Calculations with LDA, run in GPAW 26.7.0, supplied the band gaps of the 9 crystals of space group Pm collected in the table below. The crystal structures used here had previously been brought to equilibrium with r2SCAN. Unlike the other columns, the mean atomic mass needs no calculation of this kind, since it comes straight from the formula.

| crystal | band gap (eV) | mean atomic mass (u) |
|---|---|---|
| Co3PtSi2Ge2 | 0.000 | 71.7 |
| Ga2InAs3 | 0.000 | 79.8 |
| Zn2Cd2TeSeS2 | 0.000 | 78.3 |
| Pb2TeSe | 0.416 | 155.2 |
| Al3BAs2P2 | 0.579 | 37.9 |
| Al8SbAs7 | 1.122 | 53.9 |
| Al3InAs2P2 | 1.396 | 50.9 |
| Rb4ZnHgCl8 | 2.922 | 63.7 |
| ScAl2GaN4 | 3.263 | 28.1 |

- There is a general trend linking the two properties. Crystals whose mean atomic mass is higher mostly have a band gap that is smaller.
- The comparison between Rb4ZnHgCl8 and Al3BAs2P2 breaks the pattern. The mean atomic mass is 63.7 u for Rb4ZnHgCl8 and 37.9 u for Al3BAs2P2, but the band gap of Rb4ZnHgCl8, 2.922 eV, is larger than the 0.579 eV found for Al3BAs2P2.
- A second exception involves Pb2TeSe and Co3PtSi2Ge2: Pb2TeSe has the higher mean atomic mass, 155.2 u against 71.7 u, yet its band gap is larger, at 0.416 eV compared with 0.000 eV for Co3PtSi2Ge2.